The change in volume per atom and maximum atomic spin moment of 11 point defects in crystals that contain oxygen were calculated with PBE. The program was VASP. The results are in the table.

| crystal | crystal structure | defect | change in volume (%) | max. spin moment of an atom (μB) |
|---|---|---|---|---|
| La2AlGaO6 | R-3 | Zn-doped, cell of 40 atoms | 0.74 | 0.079 |
| Li2NbBiO6 | R-3 | Sn-doped, cell of 40 atoms | −0.70 | 0.081 |
| BPO4 | I-4 | Sn-doped, cell of 30 atoms | 6.17 | 0.135 |
| LuAl2BiO6 | R3 | Ge-doped, cell of 40 atoms | −0.82 | 0.286 |
| TeO2 | P4_32_12 | P-doped, cell of 24 atoms | 6.10 | 0.311 |
| Al2O3 | Pnnm | 8.33% P | 2.62 | 0.346 |
| Mg2As2O7 | C2/m | 7.14% P | 5.74 | 0.381 |
| WO3 | ReO3 type | 4.17% N | 0.56 | 0.435 |
| ZrO2 | P2_1/c | 12.5% N | 1.73 | 0.459 |
| ZrTi3O8 | C222 | N-doped, cell of 36 atoms | 0.37 | 0.488 |
| Li2PNO6 | R32 | 25% Pt | 4.39 | 0.918 |

Of all the crystals, Sn-doped BPO4 has the largest change in volume per atom. It is 6.17 %. At the other end stands Ge-doped LuAl2BiO6, with −0.82 %. Sort the crystals by maximum atomic spin moment. The change in volume per atom then rises and falls without a clear trend.